In this section we look at 8 crystals of space group Fmmm that contain gold, whose mean nearest-neighbour distance, density and band gap were calculated with PBEsol in VASP and are given in the table below.

| crystal | mean nearest-neighbour distance (Å) | density (g/cm³) | band gap (eV) |
|---|---|---|---|
| InAu3 | 2.899 | 16.4 | 0.00 |
| Mn2Au | 2.574 | 12.0 | 0.00 |
| Mn4Al8Co2CuAu | 2.517 | 6.6 | 0.00 |
| CdAuSi | 2.675 | 10.2 | 0.00 |
| Cs2AgAuBr2Cl4 | 2.643 | 4.8 | 0.46 |
| Li2CuAuO2 | 1.914 | 7.0 | 1.17 |
| Cs2AgAuO2 | 2.323 | 6.4 | 1.31 |
| Li2AgAuO2 | 1.986 | 7.4 | 1.36 |

Splitting the table into the 3 crystals that contain oxygen and those that do not, we find mean values of the band gap of 1.28 eV and 0.09 eV respectively. On the whole, crystals with a larger mean nearest-neighbour distance tend to have a smaller band gap, although the trend is not without exceptions. Looking closely, Cs2AgAuBr2Cl4 and Mn4Al8Co2CuAu do not fit the pattern. The mean nearest-neighbour distance is 2.643 Å for Cs2AgAuBr2Cl4 and 2.517 Å for Mn4Al8Co2CuAu, while the band gap is 0.46 eV for Cs2AgAuBr2Cl4 and 0.00 eV for Mn4Al8Co2CuAu, so the band gap of Cs2AgAuBr2Cl4 is larger. The band gaps obtained with PBEsol generally fall below the measured ones.